## Calculated lattice parameter a, Debye temperature and isotopically pure lattice thermal conductivity at 300 K of crystals with the zinc-blende structure

Below you will find 8 crystals with the zinc-blende structure. Their lattice parameter a, Debye temperature and isotopically pure lattice thermal conductivity at 300 K were computed with PET-MAD-S 1.6+D3(BJ) in UPET 0.3.1.

<table>
<tr><th>crystal</th><th>a (Å)</th><th>elastic Debye temperature (K)</th><th>lattice thermal conductivity at 300 K, single isotopes (W/(m K))</th></tr>
<tr><td>CdSe</td><td>6.0997</td><td>177.45</td><td>9.00</td></tr>
<tr><td>AlAs</td><td>5.6533</td><td>382.69</td><td>90.76</td></tr>
<tr><td>ZnO</td><td>4.5368</td><td>381.35</td><td>73.34</td></tr>
<tr><td>AlSb</td><td>6.1524</td><td>268.38</td><td>43.59</td></tr>
<tr><td>InP</td><td>5.8753</td><td>282.27</td><td>71.26</td></tr>
<tr><td>AlP</td><td>5.4503</td><td>546.39</td><td>121.03</td></tr>
<tr><td>SiC</td><td>4.3426</td><td>1104.54</td><td>560.83</td></tr>
<tr><td>CdTe</td><td>6.5115</td><td>140.27</td><td>5.55</td></tr>
</table>

The order by isotopically pure lattice thermal conductivity at 300 K and the order by Debye temperature agree for every crystal in the table.